For 8 crystals that contain palladium, we worked out the formation energy and density of states near the Fermi level. The method was PBEsol, and the program was GPAW. The table shows the values. The mean atomic mass is not a calculated result. It follows from the formula.

```
crystal            formation energy (eV/atom)  mean atomic mass (u)  DOS within 0.2 eV of the Fermi level (states/eV per atom)
Fe2CoPdB2 (Cm)                        -0.1734                    50                                                       0.85
NiPdPtSi (Pmc2_1)                     -0.3640                    97                                                       0.56
Co2Pd2Si3Ge (Pm)                      -0.5726                    61                                                       0.32
CoPdTeO (R3m)                         -0.1736                    77                                                       0.67
PdPtSi (C2/m)                         -0.6975                   110                                                       0.32
AgPdSn8 (C222)                        -0.1555                   116                                                       0.39
MnInNiPd (F-43m)                      -0.1761                    84                                                       0.57
PdPt3Si4 (Amm2)                       -0.6409                   100                                                       0.14
```

There is a trend in the table. Crystals with a higher density of states near the Fermi level tend to have a higher formation energy. Compare CoPdTeO with AgPdSn8. The density of states near the Fermi level is higher for CoPdTeO (0.67 states/eV per atom) than for AgPdSn8 (0.39 states/eV per atom). But the formation energy of CoPdTeO (-0.1736 eV/atom) is lower than that of AgPdSn8 (-0.1555 eV/atom).